### Band gap and effective electron mass of crystals that contain aluminium from calculation

The following table gives band gap and effective electron mass for 9 crystals that contain aluminium. The values were obtained with RPBE+D3, as implemented in GPAW. Before these calculations, all structures had been relaxed with PBEsol. The column with the mean atomic mass follows from the formula alone.

| crystal | structure | band gap (eV) | electron mass (mₑ) | mean atomic mass (u) |
|---|---|---|---|---|
| AlBAsN | R3m | 0.3 | 0.351 | 32 |
| AlGa2N3 | Imm2 | 2.6 | 0.217 | 35 |
| Al2AsP | Pm | 1.4 | 0.310 | 40 |
| AlIn2N3 | Imm2 | 0.6 | 0.100 | 50 |
| Al2Ga2SbAsP2 | C2 | 1.1 | 0.159 | 57 |
| Al2Ga2SbAsP2 | P-4 | 1.1 | 0.171 | 57 |
| Al4SbAs3 | Cm | 1.0 | 0.136 | 57 |
| AlGa2As3 | I-4m2 | 1.0 | 0.067 | 65 |
| Al3Ga2In3As6P2 | Pm | 0.9 | 0.077 | 67 |

In general, the mean atomic mass is lower where the effective electron mass is larger. Al2Ga2SbAsP2 (C2) does not follow this tendency: its effective electron mass is larger than that of AlIn2N3 (0.159 mₑ compared with 0.100 mₑ), yet its mean atomic mass is higher (57 u compared with 50 u). The largest effective electron mass belongs to AlBAsN (0.351 mₑ). The smallest belongs to AlGa2As3 (0.067 mₑ). The mean effective electron mass is 0.138 mₑ for the 5 crystals that contain gallium and 0.224 mₑ for all others.